Table of formation energy, volume per atom and maximum atomic spin moment for crystals that contain nickel

The formation energy, volume per atom and maximum atomic spin moment in this table come from PBE calculations in VASP 6.6.1 and cover 10 crystals that contain nickel. The mean atomic mass column comes from the chemical formula alone.

```
crystal      structure  formation energy (eV/atom)  volume per atom (Å³)  max. spin moment of an atom (μB)  mean atomic mass (u)
NiPt2         fluorite                        0.21                 15.95                              0.89                 149.6
Lu3Ni2Si3         Cmcm                       -0.85                 17.22                              0.00                  90.8
In2CoNi         P4/mmm                        0.02                 15.58                              0.89                  86.8
Hf2Ti3GaNi3   P6_3/mcm                       -0.23                 16.04                              0.00                  82.9
Nb4FeNi2As8      P-4m2                       -0.30                 16.30                              1.18                  76.3
Sr3Ni6As4P2       Immm                       -0.71                 17.51                              0.00                  65.1
TaAl2Ni9        P4/mmm                       -0.44                 11.59                              0.09                  63.6
FeCo4Ni3         P-4m2                       -0.02                 10.98                              2.68                  58.5
Fe2Ni3            C2/m                       -0.02                 11.24                              2.61                  57.6
Sc3Ni13B2       P6/mmm                       -0.40                 12.07                              0.32                  51.1
```

As a rule, the larger the volume per atom, the smaller the maximum atomic spin moment, although the trend is not strict. One exception is Nb4FeNi2As8: its volume per atom is larger than that of TaAl2Ni9 (16.30 Å³ against 11.59 Å³), yet its maximum atomic spin moment is larger (1.18 μB against 0.09 μB).